# A comparison of crystals that contain sulfur by formation energy and net spin moment per atom

My calculations with PBE+D3(BJ) in GPAW gave the formation energy and net spin moment per atom of the 15 crystals that contain sulfur shown in the table.

<table>
<tr><th>crystal</th><th>structure</th><th>formation energy (eV/atom)</th><th>net moment per atom (μB)</th></tr>
<tr><td>VWS4</td><td>P-3m1</td><td>-0.980</td><td>0.131</td></tr>
<tr><td>VSn3SeS7</td><td>P3m1</td><td>-0.578</td><td>0.086</td></tr>
<tr><td>TaVSnS6</td><td>P312</td><td>-0.812</td><td>0.133</td></tr>
<tr><td>TiVSnS6</td><td>Cm</td><td>-0.916</td><td>0.086</td></tr>
<tr><td>VSn3S8</td><td>P2/m</td><td>-0.594</td><td>0.059</td></tr>
<tr><td>VSnS4</td><td>P-6m2</td><td>-0.535</td><td>0.109</td></tr>
<tr><td>VSeS</td><td>P-6m2</td><td>-0.834</td><td>0.256</td></tr>
<tr><td>HfVS4</td><td>P2/c</td><td>-1.271</td><td>0.168</td></tr>
<tr><td>VBiS4</td><td>P2/m</td><td>-0.551</td><td>0.024</td></tr>
<tr><td>V4Se7S</td><td>P3m1</td><td>-0.734</td><td>0.271</td></tr>
<tr><td>ReSnS4</td><td>P2_1/m</td><td>-0.458</td><td>0.093</td></tr>
<tr><td>V2SbAsS6</td><td>Cm</td><td>-0.500</td><td>0.400</td></tr>
<tr><td>ScVSe2S2</td><td>P3m1</td><td>-0.986</td><td>0.144</td></tr>
<tr><td>TiVSe3S</td><td>Pm</td><td>-0.964</td><td>0.163</td></tr>
<tr><td>VAsSe2S2</td><td>P3m1</td><td>-0.332</td><td>0.139</td></tr>
</table>

I also checked whether the formation energy depends on the net spin moment per atom, but the values in the table show no clear link. The 6 crystals that contain tin have a mean net spin moment per atom of 0.094 μB, while the others have a mean of 0.188 μB.